Calculations with SevenNet-l3i5 in SevenNet gave the mean nearest-neighbour distance and formation energy of 14 crystals of space group P6/mmm, which are listed in the table.

<table>
<tr><th>crystal</th><th>mean nearest-neighbour distance (Å)</th><th>formation energy (eV/atom)</th></tr>
<tr><td>LaPt5</td><td>2.79</td><td>−0.776</td></tr>
<tr><td>AgBi2</td><td>3.23</td><td>0.181</td></tr>
<tr><td>GdNi5</td><td>2.49</td><td>−0.345</td></tr>
<tr><td>FeSn</td><td>2.67</td><td>−0.041</td></tr>
<tr><td>NaLaPd10</td><td>2.77</td><td>−0.294</td></tr>
<tr><td>LaIr3Si2</td><td>2.60</td><td>−0.958</td></tr>
<tr><td>LaRu3Si2</td><td>2.58</td><td>−0.668</td></tr>
<tr><td>LiC6</td><td>1.57</td><td>−0.114</td></tr>
<tr><td>ZrB2</td><td>2.07</td><td>−0.996</td></tr>
<tr><td>NbB2</td><td>2.02</td><td>−0.702</td></tr>
<tr><td>ThAl2</td><td>2.80</td><td>−0.467</td></tr>
<tr><td>LiRu3Si2</td><td>2.55</td><td>−0.172</td></tr>
<tr><td>ZrRu3B2</td><td>2.31</td><td>−0.490</td></tr>
<tr><td>FeGe</td><td>2.48</td><td>−0.172</td></tr>
</table>

Across the table, the formation energy ranged from −0.996 eV/atom for ZrB2 to 0.181 eV/atom for AgBi2. Across the entries, the mean nearest-neighbour distance and the formation energy varied without a clear pattern between them. The mean formation energy was −0.729 eV/atom for the 3 crystals that contain boron and −0.348 eV/atom for all other entries.